Below are 11 films with (11-20) faces with their surface energy, mean nearest-neighbour distance and band gap, as calculated in CP2K 2026.2 with optB88-vdW.

| crystal | crystal structure | film | surface energy (J/m²) | mean nearest-neighbour distance (Å) | band gap (eV) |
|---|---|---|---|---|---|
| Hf2CN4(11-20) | P-3m1 | 3.5 Å | 1.43 | 1.6683 | 1.64 |
| ZnSiN2(11-20) | P3m1 | 6.1 Å | 1.23 | 1.7608 | 1.26 |
| AlGaAsN(11-20) | P3m1 | 3.6 Å | 0.27 | 1.9684 | 2.13 |
| Li2ClF(11-20) | P3m1 | 10.7 Å | 0.15 | 1.9692 | 5.44 |
| Si2GeC(11-20) | P6_3mc | 5.1 Å | 0.79 | 1.9997 | 0.00 |
| AlInSbN(11-20) | P3m1 | 3.9 Å | 0.30 | 2.0827 | 1.38 |
| NbS(11-20) | WC type | 8.2 Å | 1.49 | 2.5127 | 0.00 |
| NbGe2(11-20) | P6_222 | 5.8 Å | 1.64 | 2.6386 | 0.00 |
| InAlSb2(11-20) | P3m1 | 4.5 Å | 0.44 | 2.7062 | 1.47 |
| SnPbSe2(11-20) | R-3m | 4.3 Å | 0.31 | 2.8290 | 1.31 |
| CdTe(11-20) | wurtzite | 6.9 Å | 0.31 | 2.8396 | 1.76 |

There is a rough trend that the surface energy is lower where the band gap is larger. The trend breaks for Hf2CN4(11-20) and SnPbSe2(11-20). Hf2CN4(11-20) has a band gap of 1.64 eV and SnPbSe2(11-20) one of 1.31 eV, yet the surface energy is 1.43 J/m² for Hf2CN4(11-20) and 0.31 J/m² for SnPbSe2(11-20), so higher for Hf2CN4(11-20). NbGe2(11-20) comes out with the highest surface energy, at 1.64 J/m², while Li2ClF(11-20) has the lowest surface energy, at 0.15 J/m². The mean surface energy is 0.34 J/m² for the 3 crystals that contain aluminium and 0.92 J/m² for all other crystals in the table.